The table below lists the maximum zone-centre phonon frequency without LO shift and mean nearest-neighbour distance of 11 crystals of space group C2/m that contain selenium, all calculated with PBEsol in the unnamed code.

```
crystal   max. phonon at Γ, no LO shift (cm⁻¹)  mean nearest-neighbour distance (Å)
SnPb3Se4                                   143                               3.0071
HgSn5Se6                                   139                               2.9431
BaSe3                                      170                               2.7952
Mg6Se5S                                    334                               2.6668
Sc2Se3                                     300                               2.6189
Mg5SeS4                                    313                               2.5787
BaW2Se6                                    280                               2.5344
La2SeNF                                    513                               2.5150
AlWSe4                                     344                               2.4579
HfCu2Se3                                   246                               2.4307
Y2Si2Se7                                   422                               2.3664
```

Looking down the columns, crystals with a higher maximum zone-centre phonon frequency without LO shift usually show a smaller mean nearest-neighbour distance. Compare Mg6Se5S with HfCu2Se3. Although Mg6Se5S has the higher maximum zone-centre phonon frequency without LO shift, 334 cm⁻¹ against 246 cm⁻¹, its mean nearest-neighbour distance of 2.6668 Å is larger than that of HfCu2Se3, 2.4307 Å. The mean nearest-neighbour distance ranges from 2.3664 Å for Y2Si2Se7 up to 3.0071 Å for SnPb3Se4.